**Crystals with the rock-salt structure: bulk modulus, lattice parameter a, maximum zone-centre phonon frequency without LO shift and elastic constant C44**

I calculated the bulk modulus, lattice parameter a, maximum zone-centre phonon frequency without LO shift and elastic constant C44 for 13 crystals with the rock-salt structure with PET-MAD-S 1.6, using UPET 0.3.1, and put the results in the table below.

| crystal | bulk modulus (GPa) | a (Å) | max. phonon at Γ, no LO shift (cm⁻¹) | C44 (GPa) |
|---|---|---|---|---|
| TiN | 252 | 4.24 | 535 | 119 |
| TiC | 247 | 4.34 | 468 | 170 |
| ZrC | 210 | 4.72 | 395 | 141 |
| NbGe | 124 | 5.24 | 247 | 8 |
| GaAs | 82 | 5.32 | 114 | 23 |
| SnP | 72 | 5.55 | 69 | 31 |
| InS | 54 | 5.64 | 103 | 20 |
| YAs | 75 | 5.82 | 180 | 40 |
| InSe | 52 | 5.87 | 84 | 19 |
| LaP | 78 | 6.03 | 186 | 35 |
| InSb | 51 | 6.08 | 97 | 16 |
| InTe | 40 | 6.24 | 81 | 11 |
| LaSb | 47 | 6.55 | 112 | 20 |

There is a general tendency for the bulk modulus to be lower where the lattice parameter a is larger, with some exceptions. A case that breaks the pattern is LaP. Its lattice parameter a is larger than that of InS (6.03 Å vs. 5.64 Å), and still its bulk modulus is higher, 78 GPa against 54 GPa for InS. The highest bulk modulus here belongs to TiN, at 252 GPa. The lowest bulk modulus belongs to InTe, at 40 GPa.